### Computed volume per atom and density for crystals that contain potassium

The volume per atom and density of 12 crystals that contain potassium were computed with PBE in the unnamed code. The table collects the results. The mean atomic mass needs no calculation. It follows from the formula.

\begin{tabular}{lrrr}
\hline
crystal & volume per atom (Å³) & mean atomic mass (u) & density (g/cm³) \\
\hline
KSi2 (Pccm) & 34.93 & 31.8 & 1.5 \\
K3S2 (R-3c) & 31.42 & 36.3 & 1.9 \\
KYMg6 (Amm2) & 27.65 & 34.2 & 2.1 \\
KBr (P3m1) & 44.52 & 59.5 & 2.2 \\
K2Hf (antifluorite) & 58.58 & 85.6 & 2.4 \\
KI (rock salt) & 46.32 & 83.0 & 3.0 \\
KAlAs3 (cubic perovskite) & 25.32 & 58.2 & 3.8 \\
KCd2P2 (P6/mmm) & 27.90 & 65.2 & 3.9 \\
KZr2 (cubic Laves) & 30.44 & 73.8 & 4.0 \\
KAg3 (P6\_3/mmc) & 28.54 & 90.7 & 5.3 \\
KRu4 (P6/mmm) & 18.87 & 88.7 & 7.8 \\
KAu2H (P4/mmm) & 22.61 & 108.5 & 8.0 \\
\hline
\end{tabular}

The density and the mean atomic mass tend to rise together. KCd2P2 and K2Hf go against this tendency. The density of KCd2P2 is higher (3.9 g/cm³ against 2.4 g/cm³), yet its mean atomic mass is lower (65.2 u against 85.6 u). The lower density of K2Hf relative to KCd2P2 comes from the room its atoms take up. Its volume per atom is 58.58 Å³, compared with 27.90 Å³ for KCd2P2. This outweighs the higher mean atomic mass of K2Hf.